## Table of calculated defect formation energy and gap between filled and empty levels: point defects in crystals that contain tellurium

For 6 point defects in crystals that contain tellurium, the defect formation energy and gap between filled and empty levels were calculated with PBEsol using VASP, and the results are given in the table.

```
crystal	crystal structure	defect	defect formation energy (eV)	gap between filled and empty levels (eV)
SnTe	rock salt	Li interstitial, cell of 33 atoms	-0.21	0.00
Hg6Te3Se2S	P3m1	Hg vacancy (site 6 of 6), cell of 35 atoms	1.51	0.00
CdPbTe2	Cm	Cd vacancy (site 3 of 3), cell of 23 atoms	1.49	0.00
Cd2TeSe	C222	Cd-on-Te antisite, −3.6% biaxial strain in the (110) plane, cell of 32 atoms	2.34	0.58
Zn6TeSeS4	P3m1	S interstitial, cell of 37 atoms	1.59	0.74
MgCdTe2	R3m	Te vacancy (next to 3 Cd and 1 Mg), cell of 27 atoms	2.74	1.39
```

Values of the defect formation energy range from −0.21 eV for the Li interstitial in SnTe to 2.74 eV for the Te vacancy in MgCdTe2. In most cases, the defect formation energy is higher where the gap between filled and empty levels is larger. The tendency does not hold for the S interstitial in Zn6TeSeS4 and the Cd-on-Te antisite in Cd2TeSe. With a gap between filled and empty levels of 0.74 eV, the S interstitial in Zn6TeSeS4 exceeds the Cd-on-Te antisite in Cd2TeSe (0.58 eV), but its defect formation energy, 1.59 eV, is lower than that of the Cd-on-Te antisite in Cd2TeSe, 2.34 eV. For the remaining crystals the mean defect formation energy is 0.96 eV, whereas for the 3 crystals that contain cadmium it is 2.19 eV. The energies reported are those of neutral defects, for which atoms are exchanged with the pure elements.